### Computed band gaps of crystals that contain germanium

For 7 crystals that contain germanium, the table gives the band gaps as calculated with PW91. The calculations were run in Quantum ESPRESSO. Before these calculations, the structures had been relaxed with LDA. The mean atomic mass is given by the formula alone, so it is not a calculated result.

```
crystal,structure,mean atomic mass (u),band gap (eV)
Si2GeN4,R3m,26,2.74
WSiGe,Cm,95,0.00
SiGeSe2S2,C2,54,1.56
Mg2TiGeO6,R3,27,3.43
Si3Ge,P3m1,39,0.37
TaSiGe,Cm,94,0.00
MoSiGe,Cm,66,0.00
```

As a rule, a higher mean atomic mass goes with a smaller band gap in this table, with some exceptions. SiGeSe2S2 and Si3Ge go against this. The mean atomic mass of SiGeSe2S2 is higher (54 u against 39 u), but its band gap is larger than that of Si3Ge (1.56 eV against 0.37 eV).